Here are the calculated volume per atom, density and basal-plane Drude plasma energy for 7 crystals that contain phosphorus, obtained with r2SCAN in the unnamed plane-wave code.

| crystal | structure | volume per atom (Å³) | density (g/cm³) | basal-plane Drude plasma energy (eV) |
|---|---|---|---|---|
| Ta2P3 | P-6m2 | 16.9 | 8.927 | 3.41 |
| TaVMoP3 | P3m1 | 14.5 | 8.028 | 3.42 |
| In2SbP | R-3m | 24.4 | 6.513 | 6.42 |
| Zr2PC | P-3m1 | 15.7 | 5.945 | 3.62 |
| SnP | I4mm | 22.4 | 5.557 | 8.85 |
| Sc2PSe | R-3m | 19.6 | 4.232 | 4.83 |
| ScP2 | P6/mmm | 16.6 | 3.558 | 8.86 |

- The basal-plane Drude plasma energy is highest for ScP2 (8.86 eV) and lowest for Ta2P3 (3.41 eV).
- There is a tendency for the density to be lower in crystals whose basal-plane Drude plasma energy is higher.
- Compare In2SbP with Zr2PC: basal-plane Drude plasma energy 6.42 eV against 3.62 eV, density 6.513 g/cm³ against 5.945 g/cm³. The basal-plane Drude plasma energy of In2SbP is higher, and still its density is higher.